## Calculated formation energy, volume per atom and maximum atomic spin moment for crystals of space group F-43m that contain nickel

I ran PBE calculations in VASP 6.6.1 for 10 crystals of space group F-43m that contain nickel, and the table gives their formation energy, volume per atom and maximum atomic spin moment. The mean atomic mass is fixed by the formula of each crystal, so it is not an output of the calculations.

| crystal | formation energy (eV/atom) | volume per atom (Å³) | max. spin moment of an atom (μB) | mean atomic mass (u) |
|---|---|---|---|---|
| MnInNiSn | 0.33 | 18.4 | 3.7 | 86.79 |
| MnCoNiPb | 0.21 | 14.7 | 3.6 | 94.94 |
| GaNiPtRe | 0.18 | 14.3 | 0.8 | 127.43 |
| MnGaNiSn | 0.15 | 16.3 | 3.6 | 75.52 |
| MnAlNiSn | 0.13 | 15.7 | 3.3 | 64.83 |
| Ni2Cu3Pd5B2 | -0.12 | 12.3 | 0.2 | 71.81 |
| Zr4NiMo | -0.20 | 19.9 | 0.0 | 86.59 |
| La4CdNi | -0.26 | 29.8 | 0.0 | 121.12 |
| Lu4CdNi | -0.33 | 24.0 | 0.0 | 145.16 |
| AlFeNiPt | -0.45 | 13.3 | 2.9 | 84.15 |

Along MnAlNiSn 3.3 μB, MnGaNiSn 3.6 μB, MnInNiSn 3.7 μB, where one element moves down its group, the maximum atomic spin moment rises step by step. Crystals with a larger maximum atomic spin moment mostly have a higher formation energy as well. Against this trend, AlFeNiPt has a formation energy of -0.45 eV/atom, which is lower than the -0.20 eV/atom of Zr4NiMo, although its maximum atomic spin moment of 2.9 μB is larger than the 0.0 μB of Zr4NiMo. The 4 crystals that contain manganese have a mean maximum atomic spin moment of 3.5 μB, the others a mean of 0.7 μB.